Crystals with the rock-salt structure: calculated maximum zone-centre phonon frequency without LO shift, lattice parameter a and formation energy

Using MACE with MACE-MPA-0, I calculated the maximum zone-centre phonon frequency without LO shift, lattice parameter a and formation energy of 9 crystals with the rock-salt structure, as listed below. The mean atomic mass did not need a calculation and simply followed from the chemical formula.

\begin{tabular}{lrrrr}
\hline
crystal & max. phonon at Γ, no LO shift (cm⁻¹) & mean atomic mass (u) & a (Å) & formation energy (eV/atom) \\
\hline
YSb & 145 & 105.33 & 6.22 & -1.169 \\
YAs & 165 & 81.91 & 5.84 & -1.557 \\
SrTe & 110 & 107.61 & 6.72 & -1.769 \\
LaAs & 121 & 106.92 & 6.20 & -1.575 \\
PbSe & 41 & 143.09 & 6.23 & -0.576 \\
TaGe & 194 & 126.79 & 5.23 & 0.091 \\
ScSb & 196 & 83.36 & 5.89 & -0.939 \\
LaP & 158 & 84.94 & 6.06 & -1.593 \\
YN & 198 & 51.46 & 4.92 & -1.748 \\
\hline
\end{tabular}

Crystals with a higher maximum zone-centre phonon frequency without LO shift mostly had a smaller lattice parameter a. One exception was YSb: its maximum zone-centre phonon frequency without LO shift was higher than that of LaAs (145 cm⁻¹ against 121 cm⁻¹), yet its lattice parameter a was larger (6.22 Å against 6.20 Å).